Band gaps of crystals that contain hydrogen

In this exercise we look at 17 crystals that contain hydrogen. Their band gaps were calculated with LAK, using VASP 6.6.1, and are listed in the table. Structures were not relaxed with the method used here but earlier, with PBE. One column is not a calculated result: the mean atomic mass, which is fixed by the formula.

```
crystal               mean atomic mass (u)  band gap (eV)
PrH3O3 (P6_3/m)                       27.4          1.367
CsPH2O4 (P2_1/m)                      28.7          5.405
CaGaGeH (P3m1)                        45.9          0.854
YH3O3 (P6_3/m)                        20.0          4.292
Li4H3BrO3 (P2_1/m)                    14.4          5.009
CeH3O3 (P6_3/m)                       27.3          0.316
MgMoH2O5 (P-1)                        22.5          4.482
AlH3Se3 (P2_12_12_1)                  38.1          2.354
K2PtH6 (Fm-3m)                        31.0          4.260
LiHF2 (R-3m)                          11.5          8.502
ZrHfV2H8 (R-3m)                       31.6          0.000
Li4H3IO3 (P2_1/m)                     18.7          4.754
ZrTiH2 (Pmmm)                         35.3          0.000
InHClF (Pmmm)                         42.6          0.914
Li4H3ClO3 (P2_1/m)                    10.4          5.110
Co2PbAs2H2O10 (C2/m)                  37.5          1.588
Ba2Hf2H3N3 (P-4m2)                    67.7          1.897
```

A larger band gap mostly goes with a lower mean atomic mass in this table. The tendency does not hold for AlH3Se3 and CeH3O3: AlH3Se3 has the larger band gap, 2.354 eV against 0.316 eV, but a higher mean atomic mass, 38.1 u against 27.3 u.